## Results for crystals that contain carbon: volume per atom, band gap and density

We computed the volume per atom, band gap and density of 8 crystals that contain carbon at the optPBE-vdW level in VASP, and the table gathers the values. Unlike the calculated values, the mean atomic mass comes from the formula rather than from the calculations.

```
crystal	structure	mean atomic mass (u)	volume per atom (Å³)	band gap (eV)	density (g/cm³)
CSO	R3m	20	21.6	4.63	1.538
CO	P2_13	14	21.0	5.88	1.106
LaCO	C2/m	56	17.5	3.00	5.285
Te3C4N5	P-1	42	17.4	0.00	3.995
CO2	P4_2/mnm	15	14.6	6.40	1.667
ZnCd2C3N6	C2/m	34	12.8	2.17	4.433
Ti4C3O	Cmmm	30	10.2	0.00	4.958
H9C14NO	P2_1/c	8	9.6	0.56	1.429
```

As a rule, though not a strict one, the density increases along with the mean atomic mass. One departure concerns Te3C4N5 and Ti4C3O. With 42 u, Te3C4N5 has a higher mean atomic mass than Ti4C3O with 30 u, but its density is lower: 3.995 g/cm³ compared with 4.958 g/cm³. Comparing Te3C4N5 with Ti4C3O, the first has heavier atoms but still the lower density. This follows from the room its atoms occupy, 17.4 Å³ per atom rather than 10.2 Å³.